## Calculated mean nearest-neighbour distance and minimum direct gap of crystals that contain nitrogen

In this example we look at 8 crystals that contain nitrogen. For each of them the table gives the mean nearest-neighbour distance and minimum direct gap, all calculated with LDA using VASP.

<table>
<tr><th>crystal</th><th>mean nearest-neighbour distance (Å)</th><th>minimum direct gap (eV)</th></tr>
<tr><td>Hf3Ge3N8 (Pm)</td><td>1.892</td><td>1.56</td></tr>
<tr><td>Sc2AlN3 (Immm)</td><td>2.111</td><td>1.42</td></tr>
<tr><td>Sc2GaN3 (Immm)</td><td>2.151</td><td>1.60</td></tr>
<tr><td>Sc8AlInN10 (P2/m)</td><td>2.184</td><td>0.28</td></tr>
<tr><td>Sc2InN3 (Immm)</td><td>2.206</td><td>1.53</td></tr>
<tr><td>Sc3In2N5 (I4/mmm)</td><td>2.219</td><td>0.41</td></tr>
<tr><td>InN (rock salt)</td><td>2.306</td><td>1.16</td></tr>
<tr><td>Ca2HN (R-3m)</td><td>2.416</td><td>1.95</td></tr>
</table>

The minimum direct gap and the mean nearest-neighbour distance do not seem to follow each other in any clear way for the crystals listed. If we follow one element down its group, as in Sc2AlN3 1.42 eV, Sc2GaN3 1.60 eV, Sc2InN3 1.53 eV, the minimum direct gap goes up at some steps and down at others.

It can also help to split the table into groups. The 4 crystals that contain indium have a mean minimum direct gap of 0.84 eV, while the rest have a mean of 1.63 eV. Reading down the column, we find that the minimum direct gap is largest for Ca2HN, at 1.95 eV, and smallest for Sc8AlInN10, at 0.28 eV.